### Volume per atom and formation energy computed for crystals that contain tantalum

We used UPET with PET-OMat-S to calculate the volume per atom and formation energy of 8 crystals that contain tantalum, and the table summarizes what came out.

```
crystal,structure,volume per atom (Å³),formation energy (eV/atom)
TaSe4,P4/mcc,22.85,-0.516
TaNbAs4,P2/m,18.46,-0.445
ZrHf2TaSi4,Pmm2,17.41,-0.424
TaV2W3,Cmmm,15.59,-0.051
TaCu,CsCl type,15.11,0.190
Ta2CS,Amm2,14.54,-0.266
TaNbCN,R3m,11.23,-0.824
Ti2TaC3,P-3m1,10.57,-0.844
```

Of all the crystals listed, TaSe4 has the largest volume per atom (22.85 Å³) and Ti2TaC3 the smallest (10.57 Å³). Sorting the crystals by formation energy gives no clear ordering of the volume per atom. The mean volume per atom is 12.11 Å³ among the 3 crystals that contain carbon and 17.88 Å³ among those that do not.